Mean nearest-neighbour distance and Poisson's ratio across crystals that contain lead

The values below are calculated with MACE-MPA-0 in MACE 0.3.16 and cover the mean nearest-neighbour distance and Poisson's ratio of 14 crystals that contain lead. The mean atomic mass follows from the formula alone and is not a result of the calculations.

```
crystal                    mean atomic mass (u)  mean nearest-neighbour distance (Å)  Poisson's ratio
SnPb3Te4 (Pm-3m)                            156                                 3.26            0.273
SrPb3 (Cu3Au type)                          177                                 3.57            0.277
SrPbO3 (cubic perovskite)                    69                                 2.32            0.280
Ge2SnPbSe4 (P4/mmm)                          98                                 2.96            0.294
PbSbAsO6 (P312)                              56                                 1.98            0.294
SiPbO3 (cubic perovskite)                    57                                 2.04            0.296
Pb2Bi2O7 (Fd-3m)                             86                                 2.25            0.303
SnPbBiSbCl2O4 (Amm2)                         79                                 2.41            0.313
GePb3C2 (Imm2)                              120                                 2.38            0.313
Si2Ge2SnPb (Cm)                              88                                 2.49            0.326
HfRuPb2O6 (Fm-3m)                            79                                 2.19            0.331
SrSnPb (P6_3/mmc)                           138                                 3.15            0.333
HfTiPb2O6 (Amm2)                             74                                 2.03            0.371
Au4PbBi (F-43m)                             201                                 3.04            0.419
```

In most cases, the crystal with the higher mean atomic mass also has the larger mean nearest-neighbour distance. GePb3C2 departs from this trend: its mean atomic mass is higher than that of Si2Ge2SnPb (120 u against 88 u), yet its mean nearest-neighbour distance is smaller (2.38 Å against 2.49 Å). SrPb3 has the largest mean nearest-neighbour distance in the table (3.57 Å), and PbSbAsO6 has the smallest mean nearest-neighbour distance (1.98 Å).